**Calculated density and volume per atom of crystals of three elements**

I calculated the density and volume per atom of 10 crystals of three elements with vdW-DF3-opt1, using Quantum ESPRESSO, and the values are collected below. The mean atomic mass is not a calculated result but follows from the formula.

| crystal | density (g/cm³) | volume per atom (Å³) | mean atomic mass (u) |
|---|---|---|---|
| CuPd2Sn (P4/mmm) | 10.742 | 15.269 | 99 |
| PdIrO2 (R-3m) | 10.998 | 12.480 | 83 |
| Ru2SiGe (P2_1) | 9.186 | 13.687 | 76 |
| Al2CuRh3 (P4/mmm) | 9.046 | 13.040 | 71 |
| Zr2Nb4C3 (P-3m1) | 7.403 | 14.707 | 66 |
| Mg2TeSe (P4/mmm) | 4.593 | 23.062 | 64 |
| BaSnO3 (R-3c) | 7.093 | 14.236 | 61 |
| ZrHfO4 (I4_1/a) | 8.358 | 11.050 | 56 |
| BaTiO3 (P4mm) | 6.070 | 12.758 | 47 |
| AgPN2 (I-42d) | 6.301 | 10.993 | 42 |

PdIrO2 has the highest density in the table (10.998 g/cm³), and Mg2TeSe has the lowest density (4.593 g/cm³). In general, where the density is higher, the mean atomic mass tends to be higher too.

An exception to this tendency: ZrHfO4 has a density of 8.358 g/cm³, above the 4.593 g/cm³ of Mg2TeSe, but its mean atomic mass (56 u) is lower than that of Mg2TeSe (64 u). Since density is the mean atomic mass divided by the volume per atom, Mg2TeSe can be less dense than ZrHfO4 despite its heavier atoms. Each atom takes up 23.062 Å³, against 11.050 Å³.